# Point defects in crystals that contain molybdenum, computed maximum shift of a host atom and defect formation energy

For 12 point defects in crystals that contain molybdenum, maximum shift of a host atom and defect formation energy were computed. The method was rev-vdW-DF2, and the program was Quantum ESPRESSO. The table shows the results.

| crystal | crystal structure | defect | max. shift of a host atom (Å) | defect formation energy (eV) |
|---|---|---|---|---|
| MoTeSe | P6_3mc | Mo vacancy, cell of 23 atoms | 0.127 | 3.59 |
| TiMoTe4 | P-6m2 | F interstitial, +1.5% biaxial strain in the (0001) plane, cell of 25 atoms | 0.124 | -2.81 |
| MoSe2 | P6_3/mmc | Se vacancy, +3.6% biaxial strain in the (0001) plane, cell of 23 atoms | 0.038 | 2.38 |
| WMoTe4 | P-6m2 | Te vacancy (next to 3 W), cell of 23 atoms | 0.255 | 2.77 |
| WMoSe4 | P-6m2 | H interstitial, cell of 25 atoms | 0.086 | 1.11 |
| Mo2TeSeS2 | P3m1 | S vacancy (site 4 of 4), cell of 35 atoms | 0.135 | 3.51 |
| WMoTe2S2 | P3m1 | Li interstitial, cell of 25 atoms | 0.086 | -1.15 |
| MoS2 | P6_3/mmc | S interstitial, cell of 25 atoms | 0.986 | 2.51 |
| MoTe2 | P6_3/mmc | F interstitial, +2% biaxial strain in the (0001) plane, cell of 25 atoms | 0.369 | -0.85 |
| WMoSe2S2 | P3m1 | Cu interstitial, cell of 25 atoms | 0.166 | 1.23 |
| MoSeS | P-6m2 | Se vacancy, cell of 23 atoms | 0.063 | 2.72 |
| Mo2Se3S | C2/m | Se vacancy (site 3 of 3), cell of 23 atoms | 0.053 | 2.97 |

The maximum shift of a host atom is largest for the S interstitial in MoS2 (0.986 Å) and smallest for the Se vacancy in MoSe2 (0.038 Å). In this table, the defect formation energy does not follow the maximum shift of a host atom in any clear way. For the 7 crystals that contain selenium, the maximum shift of a host atom averages 0.095 Å. For the remaining crystals it averages 0.364 Å. The defects carry no charge. Their energies assume atoms are exchanged with the pure elements.